## Refractive index and band gap for crystals that contain nitrogen: calculated values

The table below lists refractive index and band gap for 11 crystals that contain nitrogen, all calculated with r2SCAN in the unnamed code.

| crystal | structure | long-wavelength refractive index | band gap (eV) |
|---|---|---|---|
| Mg2SiGeN4 | P2_1 | 2.09 | 4.1 |
| ZnCd2C3N6 | C2/m | 2.07 | 2.7 |
| CuAg2SeC3S2N3 | Cm | 1.94 | 2.3 |
| CuCSN | P6_3mc | 2.14 | 2.2 |
| SiPN3 | Amm2 | 2.01 | 1.8 |
| Sc3AlGaInN6 | Cm | 2.83 | 1.7 |
| Ag2AsPN4 | I-4 | 2.45 | 1.7 |
| Ge2SnN4 | Pm | 2.31 | 1.5 |
| Sc4InN5 | I4/m | 2.95 | 1.3 |
| Sc3AlGaN5 | Imm2 | 2.83 | 1.2 |
| YSc2InN4 | R3m | 2.93 | 1.1 |

There is a clear tendency in the table for a higher refractive index to come with a smaller band gap. The tendency does not hold for Mg2SiGeN4 and CuAg2SeC3S2N3. The refractive index is 2.09 for Mg2SiGeN4 and 1.94 for CuAg2SeC3S2N3, while the band gap is 4.1 eV and 2.3 eV respectively, so the band gap of Mg2SiGeN4 is larger. Mg2SiGeN4 and ZnCd2C3N6 have nearly the same refractive index (2.09 and 2.07), but clearly different band gaps: 4.1 eV against 2.7 eV.